For 6 oxygen-doped crystals, the maximum gap near the Fermi level and substitution energy were computed with LDA using Quantum ESPRESSO 7.5, and the results are collected in the following table.

```
crystal    crystal structure                                                                defect  max. gap near the Fermi level (eV)  substitution energy (eV)
GaInN2                  P3m1  O-doped, +0.75% biaxial strain in the (0001) plane, cell of 36 atoms                               0.356                    -2.102
ScAlInN3                P3m1                                             O-doped, cell of 24 atoms                               1.724                    -1.967
Ge5SnN8                 R-3m                                             O-doped, cell of 28 atoms                               0.857                    -1.515
Mg2SiGeN4                 Pc                                             O-doped, cell of 32 atoms                               2.410                    -0.815
AlGaB2N4                P3m1                                             O-doped, cell of 32 atoms                               1.982                    -0.549
BaCaCl2F2               P4mm                                             O-doped, cell of 24 atoms                               3.919                     3.897
```

Of the crystals listed, O-doped BaCaCl2F2 has the largest maximum gap near the Fermi level, 3.919 eV, and O-doped GaInN2 has the smallest maximum gap near the Fermi level, 0.356 eV. A broad positive relation between substitution energy and maximum gap near the Fermi level is observed: a higher substitution energy mostly goes with a larger maximum gap near the Fermi level. Compare O-doped Ge5SnN8 and O-doped ScAlInN3: the substitution energy is higher for O-doped Ge5SnN8 (-1.515 eV against -1.967 eV), whereas the maximum gap near the Fermi level of O-doped Ge5SnN8 is smaller (0.857 eV against 1.724 eV). This does not follow the tendency.

The defects are neutral, and their energies refer to atoms exchanged with the pure elements.